**Table of minimum direct gaps for crystals of two elements**

For 16 crystals of two elements, minimum direct gaps were calculated with PBE using PySCF 2.15.1 and are tabulated below. Before these calculations, each structure was relaxed with PBEsol. Unlike the other columns, the mean atomic mass is taken from the formula.

```
crystal             mean atomic mass (u)  minimum direct gap (eV)
PtP2 (Pa-3)                        85.68                     1.67
RuP4 (P-1)                         44.99                     1.34
K2S (antifluorite)                 36.75                     2.81
CsCl (zinc blende)                 84.18                     4.65
BSb (zinc blende)                  66.28                     3.04
TiO2 (P3_221)                      26.62                     3.43
BAs (zinc blende)                  42.87                     3.34
Al2O3 (Cmc2_1)                     20.39                     4.31
Si3Ge (P3m1)                       39.22                     0.70
Ag2Se (Cmcm)                       98.24                     0.57
ZnO (rock salt)                    40.69                     2.31
CsCl (rock salt)                   84.18                     5.08
KS (P6_3/mmc)                      35.58                     1.57
SiSn (zinc blende)                 73.40                     0.88
Hf3N4 (Fd-3m)                      84.50                     1.21
RbBr (rock salt)                   82.69                     4.32
```

The largest minimum direct gap belongs to CsCl (rock salt), at 5.08 eV. The smallest minimum direct gap belongs to Ag2Se, at 0.57 eV. Across the table, mean atomic mass and minimum direct gap vary without a clear relation. For CsCl (zinc blende) the mean atomic mass is 84.18 u and the minimum direct gap 4.65 eV, for Hf3N4 they are 84.50 u and 1.21 eV. Similar mean atomic mass, clearly different minimum direct gap.